Films that contain tellurium and their calculated ionisation energy and band gap

The following table summarises the ionisation energy and band gap obtained so far for 7 films that contain tellurium. Every value comes from a calculation with PBE0@PBE, run in GPAW. The geometries entering these calculations come from an earlier relaxation with PBE.

```
crystal	crystal structure	film	ionisation energy (eV)	band gap (eV)
Mg3TeSeS(11-20)	P3m1	4.3 Å	7.09	4.49
Cd3TeSeS(100)	Imm2	8.9 Å	6.33	2.55
YTeF(100)	P4/nmm	12.2 Å	5.30	2.38
MgCdTe2(11-20)	R3m	13.9 Å	6.39	3.03
Zn3TeSeS(11-20)	P3m1	4.1 Å	6.85	4.20
CdTe(10-10)	wurtzite	4.0 Å	6.23	3.09
MgZnTe2(11-20)	P3m1	8.9 Å	6.50	3.63
```

In most cases, the crystals whose ionisation energy is higher are also those whose band gap is larger. This tendency does not hold everywhere. Cd3TeSeS(100) has a higher ionisation energy than CdTe(10-10) (6.33 eV against 6.23 eV), yet its band gap of 2.55 eV is smaller than the 3.09 eV of CdTe(10-10). The mean ionisation energy of the 3 crystals that contain sulfur is 6.76 eV. The crystals that remain have a mean ionisation energy of 6.11 eV.